## Effective electron mass and band gap computed for crystals of four elements

For 17 crystals of four elements, effective electron mass and band gap were computed at the PBE+U level with SIESTA 5.4.2, as listed below. The crystal structures had been relaxed with PBE before these calculations. The mean atomic mass is not a calculated result. It follows from the formula.

| crystal | structure | electron mass (mₑ) | mean atomic mass (u) | band gap (eV) |
|---|---|---|---|---|
| ZrTi2Pb3O9 | Cmm2 | 0.4 | 64 | 2.485 |
| VCdAgO4 | Pnma | 0.9 | 48 | 1.881 |
| BaSrTi2O6 | P4mm | 0.7 | 42 | 2.174 |
| SiGeN2O | P2_1 | 0.5 | 29 | 3.682 |
| HfGeSn2O8 | Imm2 | 0.2 | 51 | 1.265 |
| ZrTi2Pb3O9 | Pm | 0.3 | 64 | 2.455 |
| ZrHfGe2O8 | I-4m2 | 0.5 | 45 | 4.015 |
| ZrHfTi2O8 | Pm | 1.0 | 41 | 3.563 |
| Li2NbVO6 | R-3 | 0.6 | 25 | 1.477 |
| Zn2GeSnO6 | R3 | 0.2 | 42 | 1.658 |
| Zr2HfGeO8 | Imm2 | 0.6 | 47 | 1.961 |
| Zr2HfSiO8 | Cmm2 | 1.0 | 43 | 2.418 |
| Mg2HfTiO6 | P4mm | 0.5 | 37 | 2.945 |
| MgGeSn2O6 | R3 | 0.8 | 43 | 1.889 |
| HfTiPb2Se6 | Pmm2 | 0.9 | 111 | 0.606 |
| HfTi2GeO8 | Imm2 | 0.8 | 40 | 1.708 |
| Li2NbBiO6 | R-3 | 0.8 | 41 | 1.165 |

Sorting by band gap gives no recognizable pattern in mean atomic mass. For the remaining entries the mean band gap is 1.859 eV, against 2.816 eV for the 6 that contain zirconium.